In this experiment 15 crystals that contain germanium were calculated with PBE in VASP 6.6.1, and their volumes per atom are set out below. Unlike the other quantities, the mean atomic mass requires no calculation beyond the formula.

| crystal | structure | volume per atom (Å³) | mean atomic mass (u) |
|---|---|---|---|
| Ge5Sn | P6/mmm | 22.15 | 80.3 |
| Ge2F3 | R-3m | 16.10 | 40.5 |
| OsGe3 | Im-3m | 17.76 | 102.0 |
| Li2Ge4N | P4/mmm | 16.34 | 45.5 |
| Ge3P4 | I-43d | 20.84 | 48.8 |
| InGe3S2 | I4/mmm | 24.72 | 66.1 |
| Ge4P | I4/mmm | 19.71 | 64.3 |
| MoGe5 | P4/mmm | 18.24 | 76.5 |
| Zr2TaGe2 | P4/mmm | 27.16 | 101.7 |
| FeGe | WC type | 13.62 | 64.2 |
| GeCl3 | Pm-3n | 20.74 | 44.7 |
| SiGe | WC type | 18.27 | 50.4 |
| Si4Ge | I4_1/a | 21.01 | 37.0 |
| Hf2RuGe3 | P4/mmm | 16.93 | 112.7 |
| Li3GeN | Pm-3m | 20.62 | 21.5 |

Between volume per atom and mean atomic mass the table reveals no consistent trend. The largest volume per atom belongs to Zr2TaGe2 (27.16 Å³) and the smallest to FeGe (13.62 Å³).